## Crystals of two elements and their shear modulus, entropy at 298 K, linear thermal expansion coefficient at 300 K and volume per atom

In this section I turn to 11 crystals of two elements. Their shear modulus, entropy at 298 K, linear thermal expansion coefficient at 300 K and volume per atom, as listed below, come from calculations with PBEsol that I carried out in Quantum ESPRESSO 7.5.

```
crystal,structure,shear modulus (GPa),entropy at 298 K (J/(K·mol of atoms)),linear thermal expansion at 300 K (×10⁻⁶/K),volume per atom (Å³)
Ba2Si,Pnma,13,47,16,36.38
La2O3,R-3,46,26,5,18.49
CdP4,P2_1/c,30,29,9,20.11
NaPt2,cubic Laves,78,37,10,17.38
Na3Sb,Fm-3m,12,43,43,25.80
RuP4,P2_1/c,108,19,5,15.17
CaPb3,Cu3Au type,19,52,21,28.81
TaW7,Im-3m,154,33,4,15.86
GeTe,R3m,33,44,14,26.15
HfSi,Cmcm,98,27,7,16.66
SnPb3,Cu3Au type,13,61,23,29.05
```

Looking down the table, I see that the crystals with a higher shear modulus mostly show a smaller linear thermal expansion coefficient at 300 K. I note an exception in HfSi and La2O3. Although HfSi has a higher shear modulus (98 GPa) than La2O3 (46 GPa), its linear thermal expansion coefficient at 300 K of 7 ×10⁻⁶/K is larger than the 5 ×10⁻⁶/K found for La2O3. Of the crystals in the table, Na3Sb has the largest linear thermal expansion coefficient at 300 K, 43 ×10⁻⁶/K, and TaW7 the smallest, 4 ×10⁻⁶/K.